Films that contain tellurium compared by ionisation energy, band gap and electron affinity

Below are the ionisation energy, band gap and electron affinity of 10 films that contain tellurium. Each value comes from an r2SCAN calculation carried out in VASP 6.6.1. The calculations use crystal structures that had already been relaxed with another method, PBE.

```
crystal,crystal structure,film,ionisation energy (eV),band gap (eV),electron affinity (eV)
PbTe(001),rock salt,9.8 Å,4.75,1.12,3.63
GeTe(11-20),R3m,8.4 Å,4.90,0.84,4.06
Cd5Te4S(11-20),R3m,4.6 Å,5.76,2.35,3.41
Y2Te2O(11-20),P-6m2,8.0 Å,4.44,1.20,3.25
TeO2(010),P2_12_12_1,10.2 Å,6.03,3.26,2.77
MgTe(10-10),wurtzite,12.0 Å,6.10,3.00,3.10
Pd2TeSe3(100),P2_1,12.1 Å,4.98,0.61,4.36
HgTe(110),–,"7 Å, Te at the surface",5.15,0.93,4.22
Cd2TeSe(11-20),P3m1,6.8 Å,5.87,2.03,3.85
Cd3Hg2Te4Se(100),I-4m2,4.6 Å,5.47,1.74,3.73
```

The band gap ranges from 0.61 eV for Pd2TeSe3(100) up to 3.26 eV for TeO2(010). Crystals with a larger band gap tend to have a smaller electron affinity. Cd2TeSe(11-20) and PbTe(001) provide a counterexample. The band gap of Cd2TeSe(11-20) is larger (2.03 eV against 1.12 eV), but the electron affinity of Cd2TeSe(11-20) is larger (3.85 eV against 3.63 eV).